Results for maximum zone-centre phonon frequency without LO shift, formation energy, band gap and minimum optical phonon frequency of crystals of space group R3m that contain tellurium

For 6 crystals of space group R3m that contain tellurium, the maximum zone-centre phonon frequency without LO shift, formation energy, band gap and minimum optical phonon frequency were calculated with r2SCAN using VASP, and the values are given below.

| crystal | max. phonon at Γ, no LO shift (cm⁻¹) | formation energy (eV/atom) | band gap (eV) | min. optical phonon at Γ (cm⁻¹) |
|---|---|---|---|---|
| MgHgTe2 | 243 | -0.6159 | 0.6 | 27.9 |
| MnCdTe2 | 180 | -0.5664 | 1.1 | 33.5 |
| Mg2TeSe | 303 | -1.2360 | 2.4 | 47.9 |
| GePbTeS | 201 | -0.3071 | 0.9 | 48.3 |
| GeSnTeS | 213 | -0.2017 | 0.6 | 57.2 |
| PtGeTeS | 221 | -0.0374 | 0.0 | 80.3 |

Where the formation energy is higher, the band gap is mostly smaller. This tendency is not followed by GePbTeS and MgHgTe2. Although GePbTeS has the higher formation energy (-0.3071 eV/atom, compared with -0.6159 eV/atom for MgHgTe2), its band gap of 0.9 eV is larger than the 0.6 eV of MgHgTe2. For Mg2TeSe a band gap of 2.4 eV was obtained, the largest in the set, and for PtGeTeS one of 0.0 eV, the smallest. For the 3 entries that contain sulfur, the mean band gap comes to 0.5 eV. The other entries give a mean of 1.4 eV.